The table lists the maximum instantaneous d-shell moment and maximum lasting d-shell moment of 7 crystals of two elements, calculated with PBEsol+DMFT in w2dynamics. The calculations were performed on structures relaxed beforehand with r2SCAN+rVV10. DMFT describes the paramagnet at 600 K. Unlike the other columns, the mean atomic mass is determined by the formula alone and was not calculated.

```json
[
  {"crystal": "NiSe2", "structure": "CdI2 type", "max. instantaneous moment of a d shell (μB)": 1.1, "mean atomic mass (u)": 72.2, "max. lasting moment of a d shell (μB)": 0.1},
  {"crystal": "TiTe2", "structure": "P6_3mc", "max. instantaneous moment of a d shell (μB)": 1.5, "mean atomic mass (u)": 101.0, "max. lasting moment of a d shell (μB)": 0.1},
  {"crystal": "MoSe2", "structure": "CdI2 type", "max. instantaneous moment of a d shell (μB)": 1.8, "mean atomic mass (u)": 84.6, "max. lasting moment of a d shell (μB)": 0.1},
  {"crystal": "VSe2", "structure": "P6_3/mmc", "max. instantaneous moment of a d shell (μB)": 1.9, "mean atomic mass (u)": 69.6, "max. lasting moment of a d shell (μB)": 0.6},
  {"crystal": "VTe2", "structure": "CdI2 type", "max. instantaneous moment of a d shell (μB)": 2.2, "mean atomic mass (u)": 102.0, "max. lasting moment of a d shell (μB)": 1.1},
  {"crystal": "CoCl2", "structure": "R-3m", "max. instantaneous moment of a d shell (μB)": 2.9, "mean atomic mass (u)": 43.3, "max. lasting moment of a d shell (μB)": 2.9},
  {"crystal": "VTe2", "structure": "Pa-3", "max. instantaneous moment of a d shell (μB)": 3.3, "mean atomic mass (u)": 102.0, "max. lasting moment of a d shell (μB)": 3.1}
]
```

The largest maximum instantaneous d-shell moment in the table belongs to VTe2 (Pa-3) (3.3 μB), the smallest maximum instantaneous d-shell moment to NiSe2 (1.1 μB). Maximum lasting d-shell moment and maximum instantaneous d-shell moment are positively correlated in this set: crystals whose maximum lasting d-shell moment is larger mostly have a larger maximum instantaneous d-shell moment.